Computed distance to the site's neighbours and change in volume per atom of point defects in crystals that contain selenium

Below are 9 point defects in crystals that contain selenium. Their distance to the site's neighbours and change in volume per atom come from r2SCAN calculations carried out in the unnamed plane-wave code.

```
crystal     crystal structure                      defect  mean distance to neighbours (Å)  change in volume (%)
Ag2SnTe2Se                 Cm  Cu-doped, cell of 36 atoms                             2.56                  -1.4
SnSe                rock salt                      25% Bi                             3.03                   1.9
Zn7TeSe2S4                R3m  Bi-doped, cell of 42 atoms                             2.87                   2.4
HfTiSe4                    Pc  Sb-doped, cell of 24 atoms                             2.79                   1.3
Pb3SeS2                I4/mmm  As-doped, cell of 30 atoms                             2.98                  -0.2
PbSe2                  I4/mcm  In-doped, cell of 24 atoms                             3.16                  -0.9
CaSeO4                 I4_1/a   N-doped, cell of 24 atoms                             1.74                   1.0
InCuSe2                 I-42d  Li-doped, cell of 40 atoms                             2.52                  -1.3
La2SeS                 P4/mmm   P-doped, cell of 32 atoms                             2.98                   0.6
```

The distance to the site's neighbours and the change in volume per atom vary here without a clear connection. The change in volume per atom ranges from -1.4 % for Cu-doped Ag2SnTe2Se to 2.4 % for Bi-doped Zn7TeSe2S4. Although the distance to the site's neighbours of SnSe with 25% Bi (3.03 Å) is close to that of As-doped Pb3SeS2 (2.98 Å), their changes in volume per atom differ clearly: 1.9 % against -0.2 %.